In the table, 13 crystals that contain silicon appear with their volume per atom, density of states near the Fermi level and density. Each value was calculated with PBEsol in GPAW 26.7.0.

\begin{tabular}{lrrr}
\hline
crystal & volume per atom (Å³) & DOS within 0.2 eV of the Fermi level (states/eV per atom) & density (g/cm³) \\
\hline
Ir4SiGe (P-6m2) & 13.880 & 0.485 & 17.34 \\
ZrW3Si2Ge2 (Pmm2) & 15.750 & 0.460 & 11.13 \\
TiVSiGe (Pmm2) & 14.320 & 0.600 & 5.78 \\
Ni3Si5Sb (P3m1) & 14.604 & 0.221 & 5.54 \\
Ta3Si4Ge2 (Fmm2) & 14.944 & 0.267 & 9.88 \\
TaSiGe (I4mm) & 15.188 & 0.278 & 10.26 \\
TaNi3Si3Ge (Pm) & 13.243 & 0.419 & 8.05 \\
Co3MoSi3Ge (R3) & 12.091 & 0.758 & 7.38 \\
InSiPb (P6\_3/mmc) & 23.665 & 0.427 & 8.19 \\
Ta6Si2Ge (P-62m) & 16.299 & 0.862 & 13.75 \\
Au6Si2B (P-62m) & 16.306 & 0.289 & 14.13 \\
ZrTiSi2 (Pmc2\_1) & 16.017 & 0.294 & 5.06 \\
Zr2TiPdSi4 (Pm) & 16.090 & 0.616 & 5.79 \\
\hline
\end{tabular}

At one end of the range stood Ta6Si2Ge, with a density of states near the Fermi level of 0.862 states/eV per atom, the highest density of states near the Fermi level in the table. At the other end stood Ni3Si5Sb, with 0.221 states/eV per atom. Knowing the density of a crystal in this set did not tell us much about its density of states near the Fermi level.